We calculate formation energy and minimum direct gap for 12 crystals that contain indium with PBE+D3(BJ), running SIESTA 5.4.2, and list the results below. The mean atomic mass follows from the formula of each crystal and is no output of the calculations.

```json
[
  {"crystal": "Al2GaInO6", "structure": "Cm", "formation energy (eV/atom)": -2.26, "minimum direct gap (eV)": 2.18, "mean atomic mass (u)": 33},
  {"crystal": "GaInO3", "structure": "R-3", "formation energy (eV/atom)": -1.74, "minimum direct gap (eV)": 1.59, "mean atomic mass (u)": 47},
  {"crystal": "Ga2In4Se5S", "structure": "Cm", "formation energy (eV/atom)": -0.55, "minimum direct gap (eV)": 0.54, "mean atomic mass (u)": 85},
  {"crystal": "GaIn2Se3", "structure": "Cm", "formation energy (eV/atom)": -0.53, "minimum direct gap (eV)": 0.45, "mean atomic mass (u)": 89},
  {"crystal": "In4Se3S", "structure": "P3m1", "formation energy (eV/atom)": -0.53, "minimum direct gap (eV)": 0.43, "mean atomic mass (u)": 91},
  {"crystal": "InSe", "structure": "C2/m", "formation energy (eV/atom)": -0.52, "minimum direct gap (eV)": 1.15, "mean atomic mass (u)": 97},
  {"crystal": "In4TeSeS2", "structure": "P3m1", "formation energy (eV/atom)": -0.49, "minimum direct gap (eV)": 0.27, "mean atomic mass (u)": 91},
  {"crystal": "In4TeSe2S", "structure": "P3m1", "formation energy (eV/atom)": -0.47, "minimum direct gap (eV)": 0.26, "mean atomic mass (u)": 97},
  {"crystal": "AlInP2", "structure": "F-43m", "formation energy (eV/atom)": -0.36, "minimum direct gap (eV)": 1.26, "mean atomic mass (u)": 51},
  {"crystal": "In2Te5", "structure": "Cmc2_1", "formation energy (eV/atom)": -0.19, "minimum direct gap (eV)": 0.82, "mean atomic mass (u)": 124},
  {"crystal": "InAlSb2", "structure": "F-43m", "formation energy (eV/atom)": -0.06, "minimum direct gap (eV)": 0.52, "mean atomic mass (u)": 96},
  {"crystal": "AlIn2Sb3", "structure": "I-4m2", "formation energy (eV/atom)": -0.05, "minimum direct gap (eV)": 0.28, "mean atomic mass (u)": 104}
]
```

Among these crystals, AlIn2Sb3 shows the highest formation energy (−0.05 eV/atom), while Al2GaInO6 shows the lowest (−2.26 eV/atom). We see a general tendency for a higher formation energy to go with a higher mean atomic mass. Not every pair follows the pattern. For AlInP2 and In4Se3S, the formation energies are −0.36 eV/atom and −0.53 eV/atom, so AlInP2 has the higher formation energy, yet the mean atomic masses are 51 u and 91 u, and the mean atomic mass of AlInP2 is the lower one.